## Table of computed maximum zone-centre phonon frequency without LO shift and mean nearest-neighbour distance for elemental crystals

The table below lists the maximum zone-centre phonon frequency without LO shift and mean nearest-neighbour distance of 7 elemental crystals. All values were calculated with LAK in VASP.

```
crystal  structure  max. phonon at Γ, no LO shift (cm⁻¹)  mean nearest-neighbour distance (Å)
Si        I4_1/amd                                341.24                                2.463
Ge        P6_3/mmc                                292.34                                2.503
Sn         diamond                                180.03                                2.913
Ge         diamond                                295.94                                2.508
C          diamond                               1340.67                                1.549
Si         diamond                                518.13                                2.365
Mg             hcp                                271.15                                3.149
```

The maximum zone-centre phonon frequency without LO shift and the mean nearest-neighbour distance vary largely in opposite directions: a higher maximum zone-centre phonon frequency without LO shift usually coincides with a smaller mean nearest-neighbour distance. One deviation concerns Ge (diamond) and Ge (P6_3/mmc). The maximum zone-centre phonon frequency without LO shift is higher for Ge (diamond), at 295.94 cm⁻¹ against 292.34 cm⁻¹, but the mean nearest-neighbour distance of Ge (diamond), 2.508 Å, is larger than that of Ge (P6_3/mmc), 2.503 Å. The highest maximum zone-centre phonon frequency without LO shift in the table belongs to C, with 1340.67 cm⁻¹. The lowest maximum zone-centre phonon frequency without LO shift is that of Sn, with 180.03 cm⁻¹.